Calculated volume per atom, density and formation energy for 15 crystals that contain copper are tabulated here. Method: OFR2, program: VASP.

| crystal | structure | volume per atom (Å³) | density (g/cm³) | formation energy (eV/atom) |
|---|---|---|---|---|
| CuRu5 | P-6m2 | 13.216 | 11.9 | 0.0893 |
| BeCu2GeTe2Se2 | C2 | 22.494 | 5.7 | -0.2725 |
| AlCuSn | Ima2 | 17.097 | 6.8 | 0.0228 |
| CuAgHgSiTe4 | I-4 | 28.981 | 6.5 | -0.1089 |
| VCu | CsCl type | 12.487 | 7.6 | 0.2831 |
| CuAg | CsCl type | 14.079 | 10.1 | 0.1280 |
| CuAu | CsCl type | 14.254 | 15.2 | -0.0381 |
| BaNiCu2 | R3m | 20.003 | 6.7 | -0.0314 |
| Al2Cu | I4/mcm | 14.321 | 4.5 | -0.1587 |
| BeCu2GeSe4 | I-4 | 19.982 | 5.4 | -0.4112 |
| Al4CuMo | I4/mmm | 17.345 | 4.3 | -0.2132 |
| CuPd | CsCl type | 13.032 | 10.8 | -0.1055 |
| BeCu2GeTe4 | I-4 | 25.039 | 6.0 | -0.1795 |
| TiAl4Cu | I4/mmm | 18.248 | 3.3 | -0.0294 |
| Ta2Cu3 | I4/mmm | 13.975 | 13.1 | 0.1101 |

As a rule, though not without exceptions, a crystal with a larger volume per atom has a lower formation energy. The comparison between AlCuSn and CuPd breaks the pattern. The volume per atom is 17.097 Å³ for AlCuSn and 13.032 Å³ for CuPd, but the formation energy of AlCuSn, 0.0228 eV/atom, is higher than the -0.1055 eV/atom found for CuPd. BeCu2GeSe4 and CuAgHgSiTe4 give one more exception. Although the volume per atom of CuAgHgSiTe4 is larger (28.981 Å³ compared with 19.982 Å³), the formation energy of CuAgHgSiTe4 is higher: -0.1089 eV/atom compared with -0.4112 eV/atom for BeCu2GeSe4. CuAg and Al2Cu have nearly the same volume per atom (14.079 Å³ and 14.321 Å³), but their formation energy differs clearly: 0.1280 eV/atom against -0.1587 eV/atom. Of all entries, CuAgHgSiTe4 has the largest volume per atom at 28.981 Å³, while VCu has the smallest at 12.487 Å³.